# Computed volume per atom and formation energy of crystals that contain tellurium

Below are volume per atom and formation energy of 20 crystals that contain tellurium, calculated with PBEsol using GPAW. Unlike the other columns, the mean atomic mass needs no calculation beyond the formula. Such calculations leave open whether all of these crystals can be made, since some exist only on paper.

```
crystal       structure  mean atomic mass (u)  volume per atom (Å³)  formation energy (eV/atom)
BaTeO3           P2_1/m                  62.6                  18.3                       -2.01
VTeF2            P4/mmm                  54.1                  19.3                       -1.74
Ni2TeSe           P-4m2                  81.0                  19.9                       -0.13
ZrVTe3S5             P1                  68.5                  22.0                       -0.59
In2Cu2TeS3           C2                  72.6                  22.7                       -0.43
TaPt2Te2Se4        C2/m                 126.9                  23.4                       -0.32
InBiTeO          P4/nmm                 116.8                  23.4                       -0.52
LiGaTe2          P4/mmm                  83.0                  23.8                       -0.30
ZnCdTe2            R-3m                 108.2                  24.6                       -0.20
LiAlTe2            P3m1                  72.3                  26.0                       -0.58
YAsTeSe             R3m                  92.6                  26.4                       -0.64
Ca2Si2Te3Se3         Cm                  75.6                  26.5                       -0.61
Sc2GeTe3Se         Imm2                  89.2                  26.7                       -0.90
AlInCdTe2S2          C2                  81.9                  28.4                       -0.56
SbTe          rock salt                 124.7                  30.0                        0.01
AlAuTe2            P3m1                 119.8                  30.2                       -0.14
ZnAg2SnTe4        I-42m                 113.8                  31.0                       -0.15
NaLiGa2Te4          I-4                  85.0                  31.7                       -0.54
LiY3Te2S3         P-62m                  69.4                  37.5                       -1.30
K4TeSe             R-3m                  60.5                  40.0                       -1.04
```

At the top of the range in formation energy stands SbTe with 0.01 eV/atom. At the bottom stands BaTeO3 with -2.01 eV/atom. Crystals with a higher mean atomic mass mostly have a higher formation energy as well. Compare InBiTeO with Ni2TeSe. InBiTeO has the higher mean atomic mass, 116.8 u against 81.0 u, and still its formation energy of -0.52 eV/atom is lower than the -0.13 eV/atom of Ni2TeSe.